### Crystals of the CsCl type, calculated refractive index, band gap, lattice parameter a and density

The table lists refractive index, band gap, lattice parameter a and density for 9 crystals of the CsCl type, calculated with PBE in Quantum ESPRESSO 7.5.

| crystal | long-wavelength refractive index | band gap (eV) | a (Å) | density (g/cm³) |
|---|---|---|---|---|
| AgCl | 2.417 | 0.6 | 3.4293 | 5.9 |
| TlCl | 2.240 | 2.2 | 3.8937 | 6.7 |
| CsI | 1.791 | 3.7 | 4.6631 | 4.3 |
| NaCl | 1.645 | 4.0 | 3.5108 | 2.2 |
| CsBr | 1.713 | 4.3 | 4.3847 | 4.2 |
| LiCl | 1.762 | 4.4 | 3.2804 | 2.0 |
| RbCl | 1.607 | 4.8 | 4.0002 | 3.1 |
| CsCl | 1.657 | 5.0 | 4.1997 | 3.8 |
| RbF | 1.506 | 5.9 | 3.4519 | 4.2 |

The refractive index is highest for AgCl, at 2.417, and lowest for RbF, at 1.506. As refractive index rises, band gap mostly falls. Compare LiCl with NaCl. With 1.762, LiCl has the higher refractive index (against 1.645), yet its band gap of 4.4 eV is larger than the 4.0 eV of NaCl.

Measured band gaps are usually larger than those from PBE.